The values in the table are not measured but calculated: density of states near the Fermi level, net spin moment per atom and degree of spin polarisation near the Fermi level for 6 crystals that contain germanium, obtained with RPBE in GPAW 26.7.0. A relaxation with PBEsol preceded these calculations and provided the crystal structures. The mean atomic mass in the table is simply derived from the formula of each crystal.

| crystal | structure | DOS within 0.2 eV of the Fermi level (states/eV per atom) | mean atomic mass (u) | net moment per atom (μB) | degree of spin polarisation (%) |
|---|---|---|---|---|---|
| Mn3Ge | Pm-3n | 1.379 | 59.4 | 0.6 | 42.2 |
| CoPd3Ge2 | Amm2 | 0.886 | 87.2 | 0.3 | 50.6 |
| Co3Pd3Si2Ge | P-6 | 0.879 | 69.4 | 0.2 | 52.4 |
| FeGe | P6/mmm | 0.721 | 64.2 | 0.7 | 52.0 |
| VGe3 | Pm-3n | 0.554 | 67.2 | 0.4 | 34.5 |
| RuGePb2O6 | I4/m | 0.444 | 68.4 | 0.2 | 83.0 |

Here the net spin moment per atom and the mean atomic mass tend to move in opposite directions. Not every pair follows this. Although CoPd3Ge2 has a larger net spin moment per atom than RuGePb2O6 (0.3 μB against 0.2 μB), its mean atomic mass is higher (87.2 u against 68.4 u).